This file holds band gaps for 7 crystals of space group P-4. The values come from HSE06@PBE calculations run in GPAW 26.7.0. The crystal structures were relaxed with r2SCAN before these calculations. The column for mean atomic mass is taken from the formula. No calculation was needed for it.

```
crystal,band gap (eV),mean atomic mass (u)
ZrSnSe2S2,2.1,72.0
MgGeAsP,1.9,50.7
MgCdSi2As2P2,2.0,50.6
Hf3Si5C8,1.3,48.2
Sr4MgCdSi4O14,5.6,34.3
Zr3Si5C8,1.2,31.9
Si3GeO8,7.2,23.7
```

Among these crystals, the band gap of Si3GeO8 is largest, at 7.2 eV. The band gap of Zr3Si5C8 is smallest, at 1.2 eV. In this table, the mean atomic mass says little about the band gap. Not all of these crystals may be possible to make. Calculations of this kind do not show this. Some exist only on paper.